Calculations with PBEsol in CP2K yield the maximum gap near the Fermi level and maximum atomic spin moment of the 7 point defects in crystals that contain silicon in the table. The calculations start from structures relaxed earlier with HSE06.

| crystal | crystal structure | defect | max. gap near the Fermi level (eV) | max. spin moment of an atom (μB) |
|---|---|---|---|---|
| SiO2 | P3_221 | Mg-doped, cell of 27 atoms | 4.602 | 0.481 |
| MgSiO3 | C2/c | B-doped, cell of 40 atoms | 4.255 | 0.742 |
| SiN2 | Pa-3 | Rh-doped, cell of 48 atoms | 3.580 | 0.463 |
| ZrSiO4 | I4_1/amd | Bi-doped, cell of 48 atoms | 2.264 | 0.421 |
| Si3N4 | P6_3/m | Rh-doped, cell of 42 atoms | 1.637 | 0.525 |
| ZnCu2SiS4 | Pmn2_1 | In-doped, cell of 32 atoms | 0.419 | 0.405 |
| BaSi2 | Pnma | Fe-doped, cell of 48 atoms | 0.330 | 3.311 |

In the table, the largest maximum gap near the Fermi level belongs to Mg-doped SiO2 (4.602 eV) and the smallest maximum gap near the Fermi level to Fe-doped BaSi2 (0.330 eV). No clear relation between maximum atomic spin moment and maximum gap near the Fermi level emerges from the table. A mean maximum gap near the Fermi level of 3.707 eV holds for the 3 crystals that contain oxygen, and one of 1.492 eV for the others.